Calculated Debye temperature, minimum optical phonon frequency and Poisson's ratio for crystals of space group Imm2

The table below gives the Debye temperature, minimum optical phonon frequency and Poisson's ratio of 16 crystals of space group Imm2, as calculated with PBEsol in the unnamed code.

```
crystal     elastic Debye temperature (K)  min. optical phonon at Γ (cm⁻¹)  Poisson's ratio
Nb2AsP                                497                           159.69            0.261
ZrTiVN3                               741                           105.59            0.276
AlGa2AsN2                             501                           102.18            0.269
Ga2In3N5                              446                            81.05            0.304
Al5AsP3N                              517                            78.91            0.283
Ga5AsP4                               410                            72.08            0.241
Ga5AsP3N                              422                            65.23            0.255
AlGa2Sb2As                            287                            55.13            0.256
Mg2Zn2CdS5                            308                            48.91            0.345
AuSi2P3                               376                            46.72            0.307
Zn5TeSe2S2                            285                            46.41            0.307
In5AsP3N                              282                            43.52            0.310
Mg4CdSe4S                             236                            41.64            0.360
ZnCdHgTe3                             167                            25.57            0.334
Cd4HgTe4Se                            157                            22.08            0.351
MgCdHg3Se5                            162                            20.63            0.370
```

A tendency can be seen for the minimum optical phonon frequency to be higher where the Debye temperature is higher. This does not hold for Al5AsP3N and Nb2AsP. The Debye temperature of Al5AsP3N is higher (517 K against 497 K), but its minimum optical phonon frequency is lower, at 78.91 cm⁻¹ against 159.69 cm⁻¹. AuSi2P3 and AlGa2Sb2As also depart from the tendency. Of the two, the higher Debye temperature belongs to AuSi2P3 (376 K versus 287 K), whereas the minimum optical phonon frequency of AuSi2P3, 46.72 cm⁻¹, is lower than the 55.13 cm⁻¹ of AlGa2Sb2As. The minimum optical phonon frequency ranges from 20.63 cm⁻¹ for MgCdHg3Se5 to 159.69 cm⁻¹ for Nb2AsP. Averaged over the 3 crystals that contain mercury, the minimum optical phonon frequency comes to 22.76 cm⁻¹. The other crystals give a mean of 72.85 cm⁻¹. For Nb2AsP and AlGa2AsN2, the Debye temperature is nearly the same, 497 K against 501 K. Their minimum optical phonon frequencies, however, are clearly different, 159.69 cm⁻¹ against 102.18 cm⁻¹.